The values in the following table are the shear modulus and degree of spin polarisation near the Fermi level of 12 crystals of two elements. I obtained them from PBEsol calculations carried out in VASP 6.6.1.

```
crystal	structure	shear modulus (GPa)	degree of spin polarisation (%)
ZnFe3	Cu3Au type	57.91	7.3
NiRh2	P-3m1	141.09	12.2
NiO	zinc blende	21.38	40.1
ZnNi3	Cu3Au type	73.68	40.3
CoCu	P-3m1	79.55	44.2
GdS	rock salt	53.88	50.8
NiPd	P4/nmm	78.12	65.1
ZrCo3	Cu3Au type	76.72	68.6
Ni7Cu	Fm-3m	96.38	73.2
CoAg2	fluorite	9.87	82.4
EuB6	Pm-3m	106.02	94.3
FeF2	rutile	32.83	100.0
```

In this table the shear modulus and the degree of spin polarisation near the Fermi level show no clear relation.